**Point defects in crystals that contain carbon: substitution energy and distance to the site's neighbours**

This table presents the substitution energy and distance to the site's neighbours of 19 point defects in crystals that contain carbon. The values were computed with MACE-MPA-0 using MACE 0.3.16.

| crystal | crystal structure | defect | substitution energy (eV) | mean distance to neighbours (Å) |
|---|---|---|---|---|
| Ti2CN | I4_1/amd | As-doped, cell of 32 atoms | 5.14 | 2.346 |
| Ti3AlC | Pm-3m | Zr-doped, cell of 40 atoms | 0.43 | 2.179 |
| Hf2CN | C2/m | B-doped, cell of 32 atoms | 1.28 | 2.317 |
| Al6C3N2 | R-3m | Si-doped, cell of 33 atoms | 4.73 | 2.375 |
| Ti2AlC | P6_3/mmc | S-doped, cell of 32 atoms | 0.67 | 2.272 |
| Zr2CN | P-3m1 | Cl-doped, cell of 36 atoms | 0.31 | 2.566 |
| MoSiC2 | P-4m2 | Sb-doped, cell of 32 atoms | 0.86 | 2.175 |
| Zr3CN2 | P-3m1 | Pb-doped, cell of 24 atoms | 6.14 | 2.433 |
| MoSi3C4 | P3m1 | N-doped, cell of 32 atoms | −1.45 | 1.933 |
| LaB4C2 | Amm2 | S-doped, cell of 28 atoms | 2.12 | 2.590 |
| YCI | – | Te-doped, sheet, cell of 24 atoms | 0.97 | 3.027 |
| ZrSiC2 | R3m | Al-doped, cell of 28 atoms | −0.05 | 2.194 |
| TiTaC2 | R-3m | N-doped, cell of 28 atoms | −1.31 | 2.221 |
| Al4C3 | R-3m | Si-doped, cell of 28 atoms | 0.73 | 1.814 |
| Ti2Si3C5 | Cm | N-doped, cell of 30 atoms | −2.69 | 1.930 |
| La2C3 | I-43d | P-doped, cell of 40 atoms | −1.04 | 1.773 |
| W2C | Pbcn | B-doped, cell of 24 atoms | −0.08 | 2.154 |
| Si5Ge2C | I-4 | Mg-doped, cell of 32 atoms | 1.06 | 2.619 |
| HfTi2CN2 | P-3m1 | Zr-doped, cell of 24 atoms | 0.34 | 2.235 |

The substitution energy ranges from −2.69 eV for N-doped Ti2Si3C5 to 6.14 eV for Pb-doped Zr3CN2. A higher substitution energy is usually accompanied by a larger distance to the site's neighbours in this table. Not every pair follows the trend. Si-doped Al4C3, whose substitution energy is higher than that of N-doped TiTaC2 (0.73 eV versus −1.31 eV), has a distance to the site's neighbours of 1.814 Å, which is smaller than the 2.221 Å found for N-doped TiTaC2. Those 6 crystals in the table that contain nitrogen average 2.99 eV in substitution energy, while the others average 0.02 eV.